Point defects in crystals that contain zirconium compared by gap between filled and empty levels, maximum shift of a host atom and outward shift of the neighbours

Here we give calculated gap between filled and empty levels, maximum shift of a host atom and outward shift of the neighbours for 9 point defects in crystals that contain zirconium. All values come from PBEsol runs in the unnamed plane-wave code.

| crystal | crystal structure | defect | gap between filled and empty levels (eV) | max. shift of a host atom (Å) | mean outward shift of neighbours (Å) |
|---|---|---|---|---|---|
| ScZrTaO6 | P4_2nm | Zr-on-Ta antisite, cell of 36 atoms | 0.000 | 0.11 | 0.1 |
| Zr2SN2 | P6_3/mmc | Zr vacancy, cell of 39 atoms | 0.000 | 0.15 | 0.1 |
| ZrSeS | – | Se vacancy, sheet, cell of 35 atoms | 0.000 | 0.40 | 0.4 |
| ZrTiO4 | P2/c | Ti vacancy, cell of 35 atoms | 0.077 | 0.63 | 0.2 |
| Ba2ZrHfO6 | P4/mmm | O vacancy (next to 2 Hf), cell of 29 atoms | 0.093 | 0.07 | 0.0 |
| ZrTi3O8 | P2 | O vacancy (site 1 of 4), cell of 23 atoms | 0.392 | 0.11 | 0.0 |
| ZrO2 | I4_1/amd | O vacancy, cell of 29 atoms | 0.724 | 0.05 | 0.0 |
| ZrHf2Sn3N8 | P1 | Zr-on-Sn antisite (site 2 of 3), cell of 28 atoms | 1.505 | 0.05 | 0.0 |
| ZrHfO4 | P-42_1m | Hf-on-Zr antisite, cell of 24 atoms | 3.762 | 0.01 | 0.0 |

Crystals with a larger maximum shift of a host atom tend to have a smaller gap between filled and empty levels. Despite a maximum shift of a host atom of 0.63 Å, larger than the 0.11 Å of the Zr-on-Ta antisite in ScZrTaO6, the Ti vacancy in ZrTiO4 has a gap between filled and empty levels of 0.077 eV, which is larger than the 0.000 eV of the Zr-on-Ta antisite in ScZrTaO6.